We calculated the Young's modulus and formation energy of 13 crystals that contain silicon with SevenNet-l3i5, using SevenNet 0.13.0, and list them in the following table.

```
crystal             Young's modulus (GPa)  formation energy (eV/atom)
CoPtSi4 (P4/mmm)                     99.2                     -0.5003
PtRu3SiGe3 (Pm)                     139.9                     -0.3989
Ca6SiGeO2 (P4/mmm)                   96.3                     -1.5222
HfPdSi2 (Pmma)                      108.1                     -0.5164
Si4GeSn (Imm2)                       87.9                      0.1067
Si4PbC5 (I-4)                       276.6                      0.1570
NiPd3Si3Ge (Pm)                      91.3                     -0.4881
Si8Ge3C5 (Pm)                       136.1                      0.2549
Ni3PdSi4 (Pm)                       119.6                     -0.5054
Zr3Si3N8 (R3)                       186.2                     -1.1114
Hf2SiSnO8 (Immm)                    253.4                     -2.7458
CeNi2SiGe (I4mm)                    121.9                     -0.7461
SiSnC2 (P6_3mc)                     227.6                      0.4134
```

SiSnC2 has the highest formation energy (0.4134 eV/atom) and Hf2SiSnO8 the lowest formation energy (-2.7458 eV/atom). The values of formation energy scatter without a clear dependence on Young's modulus. Averaged over the 3 crystals that contain carbon, the formation energy is 0.2751 eV/atom, against -0.8428 eV/atom for the rest.

Such calculations leave open whether all of these crystals can be made. Several are so far only on paper.